Band gap and electron affinity of sheets that contain tellurium

VASP calculations with r2SCAN+D3(BJ) supplied the band gap and electron affinity of the 6 sheets that contain tellurium tabulated below.

```
crystal,form,band gap (eV),electron affinity (eV)
HfTeSe,"turned 180°, Se over Hf",0.17,4.762
AsPTe3,3 layers,0.43,4.138
Bi4Sb2Te9,2 layers,0.76,4.356
Bi2TeSe2,"parallel, Se over Te",1.09,4.728
InTe,3 layers,1.10,4.053
WMoTe2S2,3 layers,1.14,3.925
```

In this set the band gap is largest for WMoTe2S2 (1.14 eV) and smallest for HfTeSe (0.17 eV). In most cases, a crystal whose electron affinity is larger has a smaller band gap. Against the trend, Bi2TeSe2 combines a larger electron affinity than AsPTe3 (4.728 eV versus 4.138 eV) with a larger band gap (1.09 eV versus 0.43 eV).